Calculations with r2SCAN in VASP 6.6.1 have now been completed for 14 films with (11-20) faces, and the table presents the resulting electron affinity, ionisation energy and minimum direct gap. Before the present calculations, PBEsol had been used to relax the crystal structures.

| crystal | crystal structure | film | electron affinity (eV) | ionisation energy (eV) | minimum direct gap (eV) |
|---|---|---|---|---|---|
| BN(11-20) | wurtzite | 5.1 Å | 2.28 | 6.831 | 4.555 |
| LaYO3(11-20) | P3m1 | 7.6 Å | 0.96 | 4.343 | 3.630 |
| MgSe(11-20) | wurtzite | 8.4 Å | 3.14 | 6.675 | 3.530 |
| Tl3IBr2(11-20) | P-6m2 | 6.8 Å | 2.88 | 5.419 | 2.576 |
| Zn3Cd2SeS4(11-20) | R3m | 7.9 Å | 3.81 | 6.205 | 2.391 |
| Pb2SeS(11-20) | P3m1 | 5.0 Å | 2.65 | 4.668 | 2.109 |
| AgBr(11-20) | wurtzite | 13.1 Å | 4.49 | 6.415 | 1.926 |
| SrCa4S5(11-20) | R-3m | 6.1 Å | 2.25 | 4.122 | 1.873 |
| Sc2TeSeO(11-20) | R3m | 5.5 Å | 3.61 | 5.270 | 1.759 |
| AlSb(11-20) | wurtzite | 10.9 Å | 3.85 | 5.214 | 1.568 |
| SrCuSb(11-20) | P6_3/mmc | 4.5 Å | 2.62 | 3.948 | 1.386 |
| ZnSnN2(11-20) | P3m1 | 3.4 Å | 4.54 | 5.598 | 1.250 |
| CdO(11-20) | wurtzite | 7.2 Å | 5.12 | 6.135 | 1.048 |
| B4PN3(11-20) | P3m1 | 4.0 Å | 4.69 | 5.219 | 0.581 |

Crystals with a larger electron affinity tend to have a smaller minimum direct gap, although the relation is not strict. This does not hold for MgSe(11-20) and SrCa4S5(11-20). The electron affinity is 3.14 eV for MgSe(11-20) and 2.25 eV for SrCa4S5(11-20), while the minimum direct gap is 3.530 eV and 1.873 eV, so the minimum direct gap of MgSe(11-20) is larger. A further exception is found for Zn3Cd2SeS4(11-20) and SrCuSb(11-20). The electron affinity of Zn3Cd2SeS4(11-20) is larger (3.81 eV against 2.62 eV), yet its minimum direct gap is larger than that of SrCuSb(11-20) (2.391 eV against 1.386 eV). Among all entries, the minimum direct gap is largest for BN(11-20), with 4.555 eV, and smallest for B4PN3(11-20), with 0.581 eV. BN(11-20) and SrCa4S5(11-20) show that a similar electron affinity need not imply a similar minimum direct gap: their electron affinities are 2.28 eV and 2.25 eV, their minimum direct gaps 4.555 eV and 1.873 eV.